The table lists Poisson's ratio, transverse speed of sound and bulk modulus for 11 crystals of space group I-4 that contain sulfur. All values were calculated with PET-OMAD-S in UPET 0.3.1.

```
crystal     Poisson's ratio  transverse speed of sound (km/s)  bulk modulus (GPa)
GaAg2BS4               0.38                              2.14                  82
CuAg2PS4               0.38                              1.99                  73
Li2AlBS4               0.31                              3.35                  56
ZnGa2S4                0.23                              2.81                  46
NaSrLiGeS4             0.35                              2.06                  39
ZnIn2S4                0.28                              2.07                  35
In2CdS4                0.26                              1.95                  30
LiGaSnS4               0.26                              2.07                  25
TiSnS4                 0.23                              1.65                  13
HfSnS4                 0.25                              1.32                  12
ZrSnS4                 0.27                              1.37                  11
```

The transverse speed of sound and the bulk modulus tend to go together. A higher transverse speed of sound usually comes with a higher bulk modulus. Compare ZnIn2S4 and CuAg2PS4. The transverse speed of sound is higher for ZnIn2S4 (2.07 km/s) than for CuAg2PS4 (1.99 km/s). The bulk modulus is lower for ZnIn2S4 (35 GPa) than for CuAg2PS4 (73 GPa). Going down the group in TiSnS4 1.65 km/s, ZrSnS4 1.37 km/s, HfSnS4 1.32 km/s, the transverse speed of sound falls at each step.